Results for films that contain manganese: net spin moment per atom and work function

For 6 films that contain manganese, the net spin moment per atom and work function were calculated with LDA, using CP2K, and the results are collected in the table.

```
crystal       crystal structure                    film  net moment per atom (μB)  work function (eV)
MnSe(001)             rock salt                   7.7 Å                     2.335                 4.2
Mn3P2Te(100)                  –  8 Å, Te at the surface                     1.176                 4.6
MnCoSi(010)                Pnma                   5.3 Å                     1.260                 4.7
Mn3AsP2(100)                  –  8 Å, As at the surface                     1.093                 4.7
Mn3BP2(100)                   –   8 Å, B at the surface                     0.868                 4.7
MnP(001)                   Pnma                   5.8 Å                     0.966                 5.1
```

Crystals with a larger work function tend to have a smaller net spin moment per atom. Compare MnCoSi(010) with Mn3P2Te(100): although MnCoSi(010) has the larger work function, 4.7 eV as opposed to 4.6 eV, its net spin moment per atom (1.260 μB) is larger than that of Mn3P2Te(100) (1.176 μB). The largest work function in this set belongs to MnP(001) (5.1 eV) and the smallest to MnSe(001) (4.2 eV).